**Results for crystals with the bcc structure: density and lattice parameter a**

Calculations with WC in Quantum ESPRESSO 7.5 give the density and lattice parameter a for each of the 15 crystals with the bcc structure in the table.

\begin{tabular}{lrr}
\hline
crystal & density (g/cm³) & a (Å) \\
\hline
Cs & 1.993 & 6.050 \\
Rb & 1.610 & 5.608 \\
K & 0.935 & 5.178 \\
Na & 1.033 & 4.197 \\
Sn & 7.538 & 3.740 \\
In & 7.354 & 3.729 \\
Ta & 16.910 & 3.288 \\
Nb & 8.750 & 3.279 \\
Ti & 4.793 & 3.213 \\
W & 19.297 & 3.163 \\
Mo & 10.341 & 3.135 \\
V & 6.519 & 2.960 \\
Fe & 8.499 & 2.794 \\
Co & 9.194 & 2.772 \\
Ni & 9.291 & 2.758 \\
\hline
\end{tabular}

The density ranges from 0.935 g/cm³ for K to 19.297 g/cm³ for W. The density mostly runs against the lattice parameter a: crystals with a larger lattice parameter a generally show a lower density. Not every pair follows the tendency. Ta has the larger lattice parameter a (3.288 Å, compared with 2.960 Å for V), yet its density is higher (16.910 g/cm³, compared with 6.519 g/cm³). The tendency is broken once more by W and Co. For W we find a lattice parameter a of 3.163 Å, and for Co one of 2.772 Å, so W has the larger lattice parameter a. Its density, however, is 19.297 g/cm³ and therefore higher than the 9.194 g/cm³ found for Co. Compare Ta and Nb. With a lattice parameter a of 3.288 Å and 3.279 Å, they are almost alike in this respect, yet the density is 16.910 g/cm³ for Ta and 8.750 g/cm³ for Nb.